# Values of density and volume per atom for a set of crystals of space group R3m

For 14 crystals of space group R3m, I calculated the density and volume per atom with SevenNet-l3i5 in SevenNet, and the results are in the table below. Only the mean atomic mass is not a result of the calculations, since it follows from the formula.

```
crystal     density (g/cm³)  volume per atom (Å³)  mean atomic mass (u)
ZrSi7C8               3.551                  11.2                    24
Zn3Ga2O6              5.633                  11.6                    39
Zn3Cu2O5              5.519                  12.1                    40
KNaNb2O6              4.273                  13.4                    34
Al2Cu2Rh              6.830                  13.8                    57
CoPtRu2Si8            6.440                  14.6                    57
Sc2CO                 3.304                  14.8                    29
GaInCd3O6             6.243                  14.9                    56
ZrNbSiC               6.148                  15.1                    56
CdCoSi2As2            5.927                  17.6                    63
AlGaAsP               3.814                  22.1                    51
CdHg3Se4              6.970                  30.7                   129
InCdSbSe              5.282                  33.6                   107
CdHg3Te4              6.904                  36.8                   153
```

Broadly speaking, a crystal with a higher mean atomic mass also has a larger volume per atom, but the pattern is not strict. Compare Al2Cu2Rh with AlGaAsP. The mean atomic mass of Al2Cu2Rh is higher (57 u against 51 u), and still its volume per atom of 13.8 Å³ is smaller than that of AlGaAsP, which is 22.1 Å³. On average, the volume per atom is 26.7 Å³ for the 5 crystals that contain cadmium and 14.3 Å³ for the others.